# Computed defect formation energy and maximum shift of a host atom for point defects in crystals that contain silicon

This entry records the defect formation energy and maximum shift of a host atom of 19 point defects in crystals that contain silicon. The values came from PET-MAD-S 1.6 calculations run in UPET 0.3.1.

```
crystal     crystal structure                                                       defect  defect formation energy (eV)  max. shift of a host atom (Å)
Si3Ge4Sn                 P3m1                             F interstitial, cell of 33 atoms                        −2.630                           0.03
SiGe3                    Imm2  Si-on-Ge antisite (next to 2 Ge and 2 Si), cell of 32 atoms                        −0.067                           0.04
Ge2SiN4                    Cc            Si-on-Ge antisite (site 2 of 2), cell of 28 atoms                        −2.464                           0.10
TiWSiGe                  Pmm2                           Ge-on-W antisite, cell of 32 atoms                         0.617                           0.14
TaSi2                  P6_222                                 Ta vacancy, cell of 26 atoms                         2.322                           0.14
HfTi2NbSi8                 Pm                   Ti vacancy (site 1 of 2), cell of 23 atoms                         3.071                           0.16
Si4GeC3                 P-43m                                 Ge vacancy, cell of 31 atoms                         1.473                           0.17
Si3Sn                     R3m  Sn-on-Si antisite (next to 3 Si and 1 Sn), cell of 28 atoms                        −0.585                           0.17
ZrTi3Si8                   Cm            Si-on-Ti antisite (site 1 of 2), cell of 24 atoms                         4.431                           0.19
SiC                  wurtzite                           C-on-Si antisite, cell of 36 atoms                         3.076                           0.20
In2SiS                    R3m                          In-on-Si antisite, cell of 28 atoms                         0.642                           0.20
Si4Ge5Sn                 Imm2                   Si vacancy (site 3 of 4), cell of 29 atoms                         2.908                           0.32
NbSiC2                 P6_3mc          C vacancy (next to 1 Nb and 3 Si), cell of 31 atoms                         2.375                           0.33
Si3GeSn2C4               P3m1            Ge-on-C antisite (next to 1 Si), cell of 40 atoms                         3.320                           0.39
Si9C                    I-4m2                   Si vacancy (site 5 of 5), cell of 49 atoms                         2.730                           0.48
Si6GeSnC6                 R3m                   Si vacancy (site 3 of 6), cell of 41 atoms                         7.204                           0.50
SiS2                    I-42d                           S-on-Si antisite, cell of 24 atoms                         5.820                           0.52
Pt2Si3               P6_3/mmc                            Pt interstitial, cell of 31 atoms                         0.467                           0.99
Si3Pb2C5                   C2                            Pb interstitial, cell of 31 atoms                         8.544                           2.22
```

The maximum shift of a host atom was largest for the Pb interstitial in Si3Pb2C5 (2.22 Å) and smallest for the F interstitial in Si3Ge4Sn (0.03 Å). In most cases, a crystal with a larger maximum shift of a host atom also showed a higher defect formation energy. The Pt interstitial in Pt2Si3 and the Si-on-Ti antisite in ZrTi3Si8 were one exception. Although the Pt interstitial in Pt2Si3 had the larger maximum shift of a host atom (0.99 Å, against 0.19 Å for the Si-on-Ti antisite in ZrTi3Si8), its defect formation energy of 0.467 eV was lower than the 4.431 eV of the Si-on-Ti antisite in ZrTi3Si8. The comparison of the In-on-Si antisite in In2SiS with the Ti vacancy in HfTi2NbSi8 likewise gave an exception. With 0.20 Å, the In-on-Si antisite in In2SiS had the larger maximum shift of a host atom (0.16 Å for the Ti vacancy in HfTi2NbSi8), but its defect formation energy (0.642 eV) was lower than that of the Ti vacancy in HfTi2NbSi8 (3.071 eV).